**Calculated density, density of states near the Fermi level and band gap of crystals that contain oxygen**

The table below lists the density, density of states near the Fermi level and band gap of 10 crystals that contain oxygen, as calculated with r2SCAN in GPAW.

| crystal | density (g/cm³) | DOS within 0.2 eV of the Fermi level (states/eV per atom) | band gap (eV) |
|---|---|---|---|
| V2O5 (I4/mmm) | 2.827 | 0.243 | 0.00 |
| BaIrO3 (cubic perovskite) | 9.587 | 0.753 | 0.00 |
| ZrTaPb2O6 (P4/mmm) | 9.386 | 0.448 | 0.00 |
| ZrO (P-62m) | 6.946 | 0.029 | 0.00 |
| KNb2BiO6 (I-42m) | 6.824 | 0.339 | 0.00 |
| Cu2O3 (Pn-3m) | 5.763 | 0.845 | 0.00 |
| PdO (wurtzite) | 8.229 | 0.606 | 0.00 |
| NaInO (P4/mmm) | 5.148 | 0.197 | 0.00 |
| KSnO3 (P4mm) | 4.173 | 0.980 | 0.00 |
| Ba2SnPbO6 (P4/mmm) | 7.723 | 0.178 | 0.00 |

The densities and densities of states near the Fermi level in the table show no consistent connection. Of the crystals listed, BaIrO3 has the highest density, 9.587 g/cm³, and V2O5 has the lowest density, 2.827 g/cm³.